This table gives calculated Fermi velocities for 13 crystals that contain silicon. The method is revPBE, and the calculations were done in SIESTA. The structures come from an earlier relaxation with PBEsol. The mean atomic mass is not a calculated result. It follows from the chemical formula.

| crystal | structure | mean Fermi velocity (×10⁵ m/s) | mean atomic mass (u) |
|---|---|---|---|
| HfTaSi2 | R-3m | 5.41 | 103.90 |
| TaNbSi2 | R-3m | 5.62 | 82.51 |
| ZrTaSi2 | R-3m | 5.12 | 82.09 |
| NiPtSi2 | P4mm | 5.57 | 77.49 |
| MnWSi2 | Amm2 | 2.58 | 73.74 |
| TaVSi2 | R-3m | 4.32 | 72.02 |
| TiTaSi2 | R-3m | 4.69 | 71.25 |
| SnGeSiC | Pmm2 | 8.63 | 57.86 |
| Fe2NiSi | F-43m | 3.09 | 49.62 |
| Ti2NiSi | I-4m2 | 2.14 | 45.63 |
| NiSi2 | fluorite | 6.72 | 38.29 |
| TiSi | Cmmm | 4.70 | 37.98 |
| Si2GeC | R3m | 8.19 | 35.20 |

No clear trend links the Fermi velocities to the mean atomic masses in these data. At one end of the Fermi velocity column stands SnGeSiC with 8.63 ×10⁵ m/s. At the other end stands Ti2NiSi with 2.14 ×10⁵ m/s.